We consider 14 films that contain oxygen. Their mean nearest-neighbour distance, surface energy and ionisation energy were calculated with Quantum ESPRESSO at the PBEsol level and are listed below.

```
crystal	crystal structure	film	mean nearest-neighbour distance (Å)	surface energy (J/m²)	ionisation energy (eV)
SiO2(100)	rutile	8.4 Å	1.735	1.3	8.66
SnSiO4(010)	P2_1/c	9.1 Å	1.787	1.1	7.81
ZrTiO4(010)	Pc	5.0 Å	1.902	0.8	7.70
NbGaO4(001)	C2/m	12.6 Å	1.885	0.7	6.99
LaNbO4(010)	C2/c	11.4 Å	1.949	1.0	6.88
MgSiO3(100)	C2/m	20.7 Å	1.775	1.1	6.56
TaNbO5(010)	P2_1/m	7.7 Å	1.868	0.7	6.52
LiNbO3(001)	C2/c	19.6 Å	1.901	2.3	6.27
MgGeO3(001)	Pnma	5.0 Å	1.864	1.3	6.21
La2ScAlO6(11-20)	R-3	8.3 Å	1.997	1.2	5.91
Ca2SnO4(010)	Pbam	9.7 Å	2.125	1.3	5.21
Ba2LaSbO6(010)	C2/m	9.1 Å	2.157	1.3	5.08
NbCrO4(100)	I-4m2	7.7 Å	1.895	0.8	4.84
SrCa3O4(010)	C2/m	6.9 Å	2.233	1.4	3.57
```

As the ionisation energy increases, the mean nearest-neighbour distance mostly decreases. Not every pair follows this pattern. For ZrTiO4(010) the ionisation energy is 7.70 eV and for MgGeO3(001) it is 6.21 eV, so ZrTiO4(010) has the higher ionisation energy, yet the mean nearest-neighbour distance of ZrTiO4(010), 1.902 Å, is larger than the 1.864 Å of MgGeO3(001).